Below are mean nearest-neighbour distance, elastic constant C44 and elastic constant C11 for 7 crystals that contain lanthanum. They come from calculations with PBE, carried out in VASP.

| crystal | structure | mean nearest-neighbour distance (Å) | C44 (GPa) | C11 (GPa) |
|---|---|---|---|---|
| LaTe | rock salt | 3.242 | 8.43 | 140.25 |
| NaLiLa2Se4 | P4/mmm | 2.930 | 16.55 | 94.95 |
| LaAsO4 | I4_1/amd | 1.849 | 39.27 | 174.31 |
| LaPd3 | Cu3Au type | 2.991 | 48.63 | 165.77 |
| Cs2LaAgCl6 | Fm-3m | 2.999 | 6.37 | 29.40 |
| LaTaSi2O8 | I-4m2 | 1.755 | 54.62 | 321.63 |
| LaYAlGaO6 | R3 | 2.011 | 72.66 | 309.87 |

The mean nearest-neighbour distance is largest for LaTe, with 3.242 Å, and smallest for LaTaSi2O8, with 1.755 Å. In most pairs of crystals, the one with the higher elastic constant C11 has the smaller mean nearest-neighbour distance. For LaTe and NaLiLa2Se4 the order is different: LaTe has the higher elastic constant C11 (140.25 GPa versus 94.95 GPa), while its mean nearest-neighbour distance (3.242 Å) is larger than that of NaLiLa2Se4 (2.930 Å).